Calculated Poisson's ratio, Young's modulus and Debye temperature of crystals of space group I4/mmm that contain cobalt

For 9 crystals of space group I4/mmm that contain cobalt, I calculated the Poisson's ratio, Young's modulus and Debye temperature with PET-OMat-S, using UPET 0.3.1. The values are collected below.

```
crystal       Poisson's ratio  Young's modulus (GPa)  elastic Debye temperature (K)
Fe2CoPd                 0.346                    131                            332
Co2NiCu11Pt2            0.345                    153                            334
FeCo2Ni2                0.335                    176                            411
Co4Pd                   0.268                    224                            440
Co2RuSi6                0.337                    154                            464
Al2CoNi5                0.311                    203                            478
TiAl4Co6Mo              0.282                    240                            531
CrCo2                   0.231                    272                            531
ZrCo2Si2                0.261                    249                            541
```

The Poisson's ratio and the Young's modulus broadly move in opposite directions. Crystals with a higher Poisson's ratio mostly have a lower Young's modulus. Compare TiAl4Co6Mo with Co4Pd. The Poisson's ratio is 0.282 for TiAl4Co6Mo and 0.268 for Co4Pd, so it is higher for TiAl4Co6Mo, yet the Young's modulus of TiAl4Co6Mo, 240 GPa, is higher than the 224 GPa of Co4Pd. For the 3 crystals that contain nickel, the Poisson's ratio averages 0.330. The remaining crystals average 0.287.